### Table of band gap and volume per atom for crystals that contain tin

We now look at 12 crystals that contain tin. Their band gap and volume per atom, as given below, come from PBE+D3 calculations carried out in SIESTA 5.4.2. The mean atomic mass is not a calculated result. It follows directly from the chemical formula.

```
crystal	structure	mean atomic mass (u)	band gap (eV)	volume per atom (Å³)
Li2SnN2	P-3m1	32	1.7	10.4
ZnSnO3	Pnma	46	0.9	11.5
Mg2SnO4	Imma	33	2.3	12.1
CdSnO3	R32	56	0.2	13.5
MgZn2SnO4	P1	42	1.2	13.6
MgSnN2	P3m1	43	0.0	14.6
MgSnN2	R3m	43	0.0	14.7
CdSnF6	R-3	43	3.5	14.8
Sn3N4	P6_3/m	59	0.0	17.4
SnNCl	P3m1	56	0.6	18.8
SnSeS	P3m1	77	0.6	24.6
K2SnTe3	Cmce	97	0.8	36.7
```

There is a general tendency for the volume per atom to be larger in crystals whose mean atomic mass is higher. Not every pair follows this. Although CdSnO3 has a higher mean atomic mass than CdSnF6 (56 u against 43 u), its volume per atom is smaller (13.5 Å³ against 14.8 Å³). Averaged over the 4 crystals that contain oxygen, the volume per atom is 12.7 Å³, compared with 19.0 Å³ for the remaining crystals. K2SnTe3 has the largest volume per atom of the table, 36.7 Å³. At the other end is Li2SnN2, with 10.4 Å³.

The band gaps given here come from PBE+D3, which usually yields smaller values than measurement.